Calculations with MACE-MPA-0 in MACE gave the mean nearest-neighbour distance, density and minimum optical phonon frequency shown below for 12 crystals that contain lanthanum.

```
crystal       structure  mean nearest-neighbour distance (Å)  density (g/cm³)  min. optical phonon at Γ (cm⁻¹)
LaMgAlO4           I4mm                                 1.90            4.801                          −263.41
LaGa2FeO6         I-42m                                 2.04            6.296                          −204.27
LaTi2BiO6           R32                                 2.11            7.113                           −94.41
La2YTi3O9         P-3m1                                 2.11            5.921                          −182.81
La3Eu3Ga2O10       Fmm2                                 2.14            7.581                          −132.82
BaLiLaHf3O9        P3m1                                 2.14            7.460                          −157.18
LaRuBi2O6            R3                                 2.17            8.152                            63.67
LaMn2Ge2C        P4/mmm                                 2.31            7.388                            53.65
Cs2LaTa2O8       P4/mmm                                 2.31            6.353                            21.94
La2CoNiSe6          R-3                                 2.58            6.685                            64.28
LaEuAl6Ru4       P6/mmm                                 2.66            6.599                           −30.62
La3ScN            Pm-3m                                 2.80            5.734                            56.08
```

Sorting by minimum optical phonon frequency shows a tendency: a higher minimum optical phonon frequency is usually paired with a larger mean nearest-neighbour distance. LaRuBi2O6 departs from the tendency relative to LaEuAl6Ru4: a higher minimum optical phonon frequency (63.67 cm⁻¹ against −30.62 cm⁻¹) with a smaller mean nearest-neighbour distance (2.17 Å against 2.66 Å).

Of all entries, La2CoNiSe6 has the highest minimum optical phonon frequency (64.28 cm⁻¹). The lowest belongs to LaMgAlO4 (−263.41 cm⁻¹). Mean minimum optical phonon frequency: −118.66 cm⁻¹ for the 8 crystals that contain oxygen, 35.85 cm⁻¹ for the rest.

Where the phonon table shows a negative frequency, read it as imaginary. Such a frequency shows that the structure is not stable in this form.